Minimum direct gaps of crystals that contain tantalum

The calculations cover 10 crystals that contain tantalum. They were run with r2SCAN in GPAW. The table collects the resulting minimum direct gaps. Note the difference in origin: the mean atomic mass is set by the formula, while the other values are calculated.

| crystal | structure | minimum direct gap (eV) | mean atomic mass (u) |
|---|---|---|---|
| Ta3N5 | Imm2 | 1.785 | 76.6 |
| La2LuTaO7 | Cmmm | 3.468 | 67.8 |
| LaHf2TaO8 | I-4 | 4.474 | 67.1 |
| TaNb3N4 | Cm | 0.829 | 64.5 |
| RbLaTa2O7 | P4/mmm | 2.977 | 63.5 |
| TaNbS5 | Pmm2 | 1.188 | 62.0 |
| La2TaNbO8 | C2 | 4.461 | 56.6 |
| Na2Ta4O11 | R-3c | 4.101 | 55.6 |
| Ta2Zn4O9 | P-3c1 | 3.614 | 51.2 |
| TaAlO4 | I4_1md | 3.219 | 45.3 |

Of all crystals in the table, LaHf2TaO8 has the largest minimum direct gap, at 4.474 eV. The smallest minimum direct gap belongs to TaNb3N4, at 0.829 eV. In this table, knowing the minimum direct gap of a crystal tells us little about its mean atomic mass.